## Density of states near the Fermi level and work function for films that contain nitrogen

The table lists the density of states near the Fermi level and work function of 8 films that contain nitrogen, calculated with r2SCAN in VASP. The geometries used here come from a relaxation with PBE.

```
crystal         crystal structure    film  DOS within 0.2 eV of the Fermi level (states/eV per atom)  work function (eV)
HfN(001)                rock salt  11.3 Å                                                        0.3               2.197
Ca2N(11-20)                  R-3m   9.0 Å                                                        0.3               2.270
Ti5CN4(010)                  Immm   4.3 Å                                                        0.5               2.632
ZrTi4N5(001)                 Immm  22.9 Å                                                        0.4               2.902
Zr2TiNbN4(010)               C2/m   4.7 Å                                                        0.5               3.123
Ti2CrN3(10-10)              P-3m1   5.2 Å                                                        0.4               3.731
Nb2CN(100)                   Imm2   4.5 Å                                                        0.7               3.937
Zr2AlN(10-10)            P6_3/mmc   8.5 Å                                                        0.7               3.962
```

Crystals with a larger work function mostly have a higher density of states near the Fermi level as well. This does not hold for Ti2CrN3(10-10) and Ti5CN4(010). The work function of Ti2CrN3(10-10), 3.731 eV, exceeds the 2.632 eV of Ti5CN4(010), but the density of states near the Fermi level of Ti2CrN3(10-10) is lower: 0.4 states/eV per atom against 0.5 states/eV per atom. The largest work function belongs to Zr2AlN(10-10), at 3.962 eV. The smallest belongs to HfN(001), at 2.197 eV.